**Minimum optical phonon frequency and elastic constant C13 of crystals that contain cobalt**

The minimum optical phonon frequency and elastic constant C13 in this table came from HSE06 calculations run in the unnamed plane-wave code, one for each of the 17 crystals that contain cobalt.

| crystal | structure | min. optical phonon at Γ (cm⁻¹) | C13 (GPa) |
|---|---|---|---|
| NbCo2Rh | P4/mmm | 161 | 181 |
| AlGa2Co2 | P-3m1 | 159 | 83 |
| TiCo2Si2 | I4/mmm | 172 | 131 |
| Al4Co2CuRu | I4/mmm | 141 | 131 |
| AlCo2Ge2 | P-3m1 | 158 | 114 |
| ZrCoGe2 | P4/nmm | 102 | 95 |
| In2Co | P4/mmm | 78 | 60 |
| Al4GaCo5 | P4/mmm | 105 | 121 |
| Ta2Al3Co | R-3m | 113 | 110 |
| NbAl5Co4 | P4/mmm | 103 | 120 |
| Al4Co2AgRu | I4/mmm | 119 | 127 |
| V2Co | I4/mcm | 143 | 142 |
| Al3Co | P6_3/mmc | 125 | 44 |
| Al4Co2RhRu | I4/mmm | 186 | 118 |
| In4CoPd | P4/mmm | 81 | 69 |
| Ti3Co2Cu | P4/mmm | 73 | 136 |
| Al3Co2 | P-3m1 | 212 | 84 |

Put side by side, minimum optical phonon frequency and elastic constant C13 showed no clear relation for these crystals. For NbCo2Rh and AlCo2Ge2 the minimum optical phonon frequency was practically the same (161 cm⁻¹ and 158 cm⁻¹), while the elastic constant C13 was not, with 181 GPa for NbCo2Rh and 114 GPa for AlCo2Ge2. We should keep in mind that calculations of this kind do not settle whether all of these crystals can be made. Some are known only on paper.